Listed here are 13 crystals of two elements with their band gaps. The values come from calculations with PBEsol, run in GPAW. The geometries used here come from an earlier relaxation with r2SCAN. Being fixed by the formula, the mean atomic mass is listed for reference and was not calculated.

| crystal | structure | band gap (eV) | mean atomic mass (u) |
|---|---|---|---|
| Hf2Co | I4/mcm | 0.00 | 138.6 |
| InP | wurtzite | 0.57 | 72.9 |
| Al5Mo | P6_322 | 0.00 | 38.5 |
| Fe2O3 | R-3c | 0.00 | 31.9 |
| K3Sb | P6_3/mmc | 0.40 | 59.8 |
| PbO2 | rutile | 0.00 | 79.7 |
| Nb2Se5 | C2/m | 0.00 | 83.0 |
| NaBr | rock salt | 4.04 | 51.4 |
| AgI | zinc blende | 1.20 | 117.4 |
| ZrO2 | P2_1/c | 3.41 | 41.1 |
| CoSb3 | Im-3 | 0.21 | 106.1 |
| CuIr3 | Cu3Au type | 0.00 | 160.1 |
| Ge3P4 | P-43m | 0.19 | 48.8 |

Across these crystals, band gaps and mean atomic masses vary without evident connection.